## Calculated surface energy and electron affinity of films that contain sodium

The table lists the calculated surface energy and electron affinity of 8 films that contain sodium, obtained with r2SCAN in VASP.

| crystal | crystal structure | film | surface energy (J/m²) | electron affinity (eV) |
|---|---|---|---|---|
| NaYS2(11-20) | R-3m | 9.8 Å | 0.98 | 2.66 |
| KNa2AsO4(100) | I-42m | 14.3 Å | 0.61 | 2.66 |
| NaMgSb(100) | P4/nmm | 11.5 Å | 0.55 | 3.03 |
| NaHO(010) | P2_1/m | 6.7 Å | 0.52 | 1.12 |
| Na2PdC2(11-20) | P-3m1 | 4.5 Å | 0.47 | 1.75 |
| Na5LiC6(010) | Imm2 | 12.1 Å | 0.46 | 1.15 |
| NaCuSe(100) | P4/nmm | 6.0 Å | 0.45 | 2.90 |
| NaLuSeS(100) | I4_1md | 11.2 Å | 0.41 | 2.69 |

NaMgSb(100) has the largest electron affinity in the table, at 3.03 eV, and NaHO(010) the smallest, at 1.12 eV. The table shows no clear relation between surface energy and electron affinity.